### Distance to the site's neighbours and substitution energy of point defects in crystals that contain indium

Below are 9 point defects in crystals that contain indium. For each, the distance to the site's neighbours and substitution energy are given. The values come from PBE+D3(BJ) calculations in VASP.

| crystal | crystal structure | defect | mean distance to neighbours (Å) | substitution energy (eV) |
|---|---|---|---|---|
| GaInTeSe | R3m | As-doped, −2.4% biaxial strain in the (0001) plane, cell of 28 atoms | 2.599 | 1.365 |
| GaInSe2 | P-6m2 | Cd-doped, cell of 32 atoms | 2.617 | 0.753 |
| InSe | P6_3/mmc | Ge-doped, cell of 32 atoms | 2.619 | 1.242 |
| GaIn3Se3S | P3m1 | Ge-doped, +3% biaxial strain in the (0001) plane, cell of 32 atoms | 2.622 | 1.263 |
| In4TeSeS2 | P3m1 | Cl-doped, cell of 32 atoms | 2.740 | −0.470 |
| GaIn3Se4 | P3m1 | Cl-doped, cell of 32 atoms | 2.741 | 0.233 |
| In4TeSe2S | P3m1 | Br-doped, cell of 32 atoms | 2.848 | 0.364 |
| GaIn3TeSe3 | P3m1 | Bi-doped, cell of 32 atoms | 2.927 | 1.877 |
| In2Te3 | R-3m | Bi-doped, cell of 35 atoms | 3.143 | 0.783 |

Bi-doped GaIn3TeSe3 has the highest substitution energy in the table, 1.877 eV. Cl-doped In4TeSeS2 has the lowest substitution energy, −0.470 eV. In this table the substitution energy and the distance to the site's neighbours show no clear relation. Of the crystals listed, 3 contain sulfur. Mean substitution energy: 0.386 eV. Mean for the remainder: 1.042 eV.

The defects are neutral. Their energies refer to atoms exchanged with the pure elements.